Using UPET with PET-OMAD-S, we calculated the formation energy and elastic constant C44 of 12 crystals that contain carbon. Here are the numbers.

```
crystal   structure  formation energy (eV/atom)  C44 (GPa)
Si3Pb2C5        R3m                        0.68      61.77
Zr4C3N        Pm-3m                       -1.25     127.89
TaGaC2         P3m1                        0.37      36.02
HfTaC2          R3m                       -0.19      54.62
TiTaCN         P3m1                       -0.95     141.44
HfTaC2         R-3m                       -0.91     211.11
TaSiC2        I-42d                        0.12      82.39
TaNbC2          R3m                       -0.01      56.44
ScTaInC      P6_3mc                       -0.62      72.87
Ti2VC2N       P-3m1                       -1.19     208.26
NbAlC2       P6_3mc                        0.12      60.43
TaInC2       P6_3mc                        0.51      39.87
```

Looking at the elastic constant C44, HfTaC2 (R-3m) comes out on top with 211.11 GPa, and TaGaC2 comes last with 36.02 GPa. Broadly speaking, the crystals whose elastic constant C44 is higher are the ones whose formation energy is lower. The trend does not hold for Si3Pb2C5 and HfTaC2 (R3m). The elastic constant C44 is 61.77 GPa for Si3Pb2C5 and 54.62 GPa for HfTaC2 (R3m), while the formation energy is 0.68 eV/atom for Si3Pb2C5, which is higher than the -0.19 eV/atom of HfTaC2 (R3m).